### Worked example on crystals of four elements: mean nearest-neighbour distance and density

We calculated the mean nearest-neighbour distance and density for 8 crystals of four elements with SevenNet-l3i5 in SevenNet 0.13.0. The results are given in the table.

| crystal | structure | mean nearest-neighbour distance (Å) | density (g/cm³) |
|---|---|---|---|
| MnAl4NiRh2 | Cmmm | 2.56 | 6.7 |
| Al3Ga2Sb2As3 | R3m | 2.52 | 4.4 |
| Al2Ga2InAs5 | I-4m2 | 2.52 | 4.5 |
| Al8Ni5Cu2Ir | Cmmm | 2.51 | 6.8 |
| La4MgZnO8 | Cmmm | 2.14 | 6.6 |
| Tl2CuPb2O6 | I4/mmm | 2.12 | 9.6 |
| YScGaN3 | Cm | 2.06 | 4.7 |
| NaLiB2C2 | P-3m1 | 1.91 | 2.4 |

Reading down the column, we found the highest density for Tl2CuPb2O6 (9.6 g/cm³) and the lowest density for NaLiB2C2 (2.4 g/cm³). Sorting the crystals by density left their mean nearest-neighbour distance values in no recognisable order. The 3 crystals that contain gallium had a mean density of 4.5 g/cm³, against 6.4 g/cm³ for the rest.

Calculations of this kind did not show whether all of these crystals can be made, and some of them exist only on paper.